What follows is a table of 12 crystals of space group C2/m. The volume per atom, Poisson's ratio and transverse speed of sound given for each were calculated in UPET 0.3.1 with PET-OMat-S.

```
crystal,volume per atom (Å³),Poisson's ratio,transverse speed of sound (km/s)
HfV3C4,9.905,0.238,4.53
Rh2Ru5,13.869,0.247,3.75
TaNb2C3,11.368,0.298,3.68
Hf6C5,13.711,0.204,3.48
ZrTaNb4N6,11.209,0.336,3.37
ZrHf3N4,11.775,0.272,3.34
Al2NiS4,16.748,0.308,3.19
NaFeS2O8,13.055,0.212,3.07
Cr2PbAs2H2O10,11.968,0.277,2.92
FeNi2Mo2,12.758,0.342,2.85
MnCoSb6,24.711,0.207,2.52
Sn3Se2S,26.829,0.303,2.00
```

For the crystals at hand, the transverse speed of sound does not follow the Poisson's ratio in any recognisable way. The highest Poisson's ratio in the table belongs to FeNi2Mo2 (0.342), the lowest to Hf6C5 (0.204). TaNb2C3 and Sn3Se2S have nearly the same Poisson's ratio, 0.298 and 0.303, but clearly different transverse speed of sound: 3.68 km/s for TaNb2C3 and 2.00 km/s for Sn3Se2S.